A look at minimum direct gaps in crystals that contain lead

Calculations with r2SCAN in VASP 6.6.1 give the minimum direct gaps of 13 crystals that contain lead, collected in the table below. Structural relaxation was done beforehand, with PBE. Unlike the other columns, the mean atomic mass needs no calculation, since the formula alone fixes it.

| crystal | structure | mean atomic mass (u) | minimum direct gap (eV) |
|---|---|---|---|
| Pb6Se5S | P2/m | 139.18 | 0.71 |
| Ba2HfPbO6 | Fm-3m | 75.63 | 2.47 |
| ZrSnPb2O6 | Amm2 | 72.03 | 2.68 |
| Pb2TeSe | R-3m | 155.24 | 0.93 |
| SrZr2PbO6 | I-42m | 57.33 | 3.87 |
| Sr2ZrPbO6 | P4/mmm | 56.97 | 1.43 |
| CdPbTeS | Pmmn | 119.82 | 0.96 |
| ZrTi2Pb3O9 | Pm | 63.50 | 2.68 |
| Cd4Pb2TeS5 | P3m1 | 96.00 | 1.45 |
| Cd2PbSeS2 | P3m1 | 95.85 | 1.75 |
| Ti2SnPb3O9 | P4mm | 65.34 | 2.83 |
| Pb2O3 | P2_1/c | 92.48 | 1.33 |
| Si5PbC6 | P31m | 34.97 | 2.88 |

Where the mean atomic mass is higher, the minimum direct gap is mostly smaller. The tendency has exceptions, among them ZrSnPb2O6 and Sr2ZrPbO6. Although the mean atomic mass of ZrSnPb2O6 is higher, at 72.03 u against 56.97 u, its minimum direct gap is larger: 2.68 eV against 1.43 eV. SrZr2PbO6 and Sr2ZrPbO6 have nearly the same mean atomic mass, 57.33 u and 56.97 u, but clearly different minimum direct gaps: 3.87 eV and 1.43 eV.